The table lists electron affinity and band gap for 13 films that contain aluminium. We compute every value with PBE+D3, running CP2K. The structures we start from come out of an earlier relaxation with PBEsol, not with the method used here.

<table>
<tr><th>crystal</th><th>crystal structure</th><th>film</th><th>electron affinity (eV)</th><th>band gap (eV)</th></tr>
<tr><td>AlInCu2O4(11-20)</td><td>P-3m1</td><td>4.6 Å</td><td>4.2</td><td>0.29</td></tr>
<tr><td>Al2O3(0001)</td><td>R-3c</td><td>4.3 Å</td><td>2.1</td><td>3.52</td></tr>
<tr><td>AlGa2As3(11-20)</td><td>P3m1</td><td>4.0 Å</td><td>3.7</td><td>1.67</td></tr>
<tr><td>AlInCdO4(11-20)</td><td>R3m</td><td>6.6 Å</td><td>4.8</td><td>1.36</td></tr>
<tr><td>Al2AsP(11-20)</td><td>R3m</td><td>3.9 Å</td><td>3.7</td><td>2.11</td></tr>
<tr><td>AlN(10-10)</td><td>wurtzite</td><td>13.5 Å</td><td>2.9</td><td>2.71</td></tr>
<tr><td>Al2GaIn3N6(010)</td><td>Cm</td><td>14.9 Å</td><td>4.3</td><td>0.77</td></tr>
<tr><td>CaLiAlF6(11-20)</td><td>P312</td><td>5.0 Å</td><td>2.2</td><td>6.22</td></tr>
<tr><td>Al2SbAs(11-20)</td><td>P3m1</td><td>8.4 Å</td><td>3.9</td><td>1.32</td></tr>
<tr><td>GaAlN2(010)</td><td>Cm</td><td>4.7 Å</td><td>3.8</td><td>1.70</td></tr>
<tr><td>AlInO3(11-20)</td><td>R3c</td><td>10.3 Å</td><td>4.9</td><td>1.87</td></tr>
<tr><td>Al2BP3(100)</td><td>I-4m2</td><td>3.6 Å</td><td>4.1</td><td>1.48</td></tr>
<tr><td>Al2GaN3(11-20)</td><td>P3m1</td><td>9.4 Å</td><td>3.4</td><td>2.28</td></tr>
</table>

The band gap runs from 0.29 eV for AlInCu2O4(11-20) up to 6.22 eV for CaLiAlF6(11-20). When the band gap goes up, the electron affinity mostly goes down. Take AlInO3(11-20) and Al2SbAs(11-20). The band gap of AlInO3(11-20) is larger, 1.87 eV against 1.32 eV, but its electron affinity, 4.9 eV, is larger than that of Al2SbAs(11-20), 3.9 eV. We get a mean band gap of 1.07 eV for the 4 crystals that contain indium and 2.56 eV for all the others.